I calculated the maximum atomic spin moments of 15 crystals of three elements with PBEsol. The program used was Quantum ESPRESSO. The results are collected in the table. Unlike the other values, the mean atomic mass is not a result of the calculations. It is taken from the formula.

| crystal | structure | mean atomic mass (u) | max. spin moment of an atom (μB) |
|---|---|---|---|
| Y6CoBr10 | P-1 | 81.8 | 0.07 |
| V2AlO4 | spinel | 27.6 | 0.40 |
| Ni2AgAu | Pmm2 | 105.6 | 0.42 |
| HfVO4 | Pmn2_1 | 48.9 | 0.75 |
| BaMoS3 | P6_3/mmc | 65.9 | 0.85 |
| In2CoAu | P3m1 | 121.4 | 1.44 |
| Mn2CoPt | P4/mmm | 91.0 | 1.51 |
| CoCu3Pt2 | P3m1 | 106.6 | 1.84 |
| CoNiPt | P4/nmm | 104.2 | 1.85 |
| CrSiPb | C2 | 95.8 | 2.05 |
| MnAlCo2 | Heusler | 49.9 | 2.55 |
| FeCo4Pd | Cm | 66.3 | 2.57 |
| Fe3PdIr3 | R3 | 121.5 | 2.65 |
| Fe2SiO4 | spinel | 29.1 | 3.41 |
| VMnO3 | R32 | 30.8 | 3.58 |

I could not find a clear trend between the mean atomic mass and the maximum atomic spin moment in this table.